This data set contains 10 crystals of the CsCl type. For each, GPAW with PBEsol provides the calculated Debye temperature and mean nearest-neighbour distance.

\begin{tabular}{lrr}
\hline
crystal & elastic Debye temperature (K) & mean nearest-neighbour distance (Å) \\
\hline
ZnRh & 392 & 2.581 \\
GaRu & 436 & 2.593 \\
TiCu & 358 & 2.633 \\
TiRu & 501 & 2.638 \\
MgRh & 396 & 2.675 \\
ZrZn & 334 & 2.849 \\
PtBi & 144 & 3.002 \\
LuAu & 207 & 3.015 \\
AuSn & 80 & 3.017 \\
LaAu & 148 & 3.223 \\
\hline
\end{tabular}

At 3.223 Å, the mean nearest-neighbour distance of LaAu is the largest in the table. ZnRh sits at the other end with 2.581 Å. Crystals with a higher Debye temperature mostly have a smaller mean nearest-neighbour distance.

The tendency does not hold for TiRu and ZnRh. Although TiRu has a higher Debye temperature (501 K, against 392 K for ZnRh), its mean nearest-neighbour distance of 2.638 Å is larger than the 2.581 Å of ZnRh. The tendency likewise fails for MgRh and TiCu. With 396 K, the Debye temperature of MgRh is higher than the 358 K of TiCu, while the mean nearest-neighbour distance of MgRh is larger, at 2.675 Å against 2.633 Å.